We calculated the defect formation energy and outward shift of the neighbours of 7 point defects in crystals that contain tellurium. The method was PET-OMAD-S. The calculations ran in UPET 0.3.1.

```
crystal     crystal structure                                                       defect  defect formation energy (eV)  mean outward shift of neighbours (Å)
Cd2TeSe                 P-4m2                          Te-on-Se antisite, cell of 32 atoms                          0.35                                 0.140
Li3TlTe3                Pm-3m                                 Tl vacancy, cell of 27 atoms                          1.41                                −0.026
ScInSb2Te6                  –            Te vacancy (site 6 of 6), sheet, cell of 19 atoms                          1.18                                −0.056
Ge3TeSeS                 P3m1                           S-on-Te antisite, cell of 24 atoms                         −0.39                                −0.085
Re3MoTe4S4                R3m                           S-on-Re antisite, cell of 48 atoms                          2.69                                −0.089
TiZnTe4                  P2/m                                 Zn vacancy, cell of 23 atoms                          0.90                                −0.147
GaInTe2                P4/mmm  Ga-on-Te antisite (next to 4 Ga and 2 In), cell of 32 atoms                          0.99                                −0.251
```

The defect formation energy ranges from −0.39 eV for the S-on-Te antisite in Ge3TeSeS to 2.69 eV for the S-on-Re antisite in Re3MoTe4S4. There is no clear link between the defect formation energy and the outward shift of the neighbours in this set.